Calculations with PBE in VASP provided the change in volume per atom and maximum gap near the Fermi level of the 9 point defects in crystals that contain scandium in the table.

<table>
<tr><th>crystal</th><th>crystal structure</th><th>defect</th><th>change in volume (%)</th><th>max. gap near the Fermi level (eV)</th></tr>
<tr><td>Sc3InN4</td><td>Fmmm</td><td>S-doped, cell of 32 atoms</td><td>3.2</td><td>0.796</td></tr>
<tr><td>Y2Sc2InN5</td><td>C2/m</td><td>O-doped, cell of 30 atoms</td><td>-0.2</td><td>0.829</td></tr>
<tr><td>ScInN2</td><td>R-3m</td><td>Zr-doped, cell of 32 atoms</td><td>-0.3</td><td>1.110</td></tr>
<tr><td>ScAlN2</td><td>P3m1</td><td>25% Cd</td><td>0.7</td><td>1.363</td></tr>
<tr><td>ScAl3N4</td><td>Pm-3m</td><td>S-doped, cell of 32 atoms</td><td>4.8</td><td>1.806</td></tr>
<tr><td>ScBO3</td><td>R-3c</td><td>8.33% N</td><td>1.2</td><td>2.350</td></tr>
<tr><td>ScAlGa2O6</td><td>R3</td><td>Hg-doped, cell of 40 atoms</td><td>4.6</td><td>2.511</td></tr>
<tr><td>ScGaO3</td><td>R3c</td><td>Cd-doped, cell of 40 atoms</td><td>3.2</td><td>3.137</td></tr>
<tr><td>ScAl2BiO6</td><td>R3</td><td>Cd-doped, cell of 40 atoms</td><td>-1.1</td><td>3.418</td></tr>
</table>

S-doped ScAl3N4 has the largest change in volume per atom of all entries, 4.8 %, while Cd-doped ScAl2BiO6 has the smallest change in volume per atom, -1.1 %. Sorting the crystals by change in volume per atom does not produce any clear ordering in maximum gap near the Fermi level.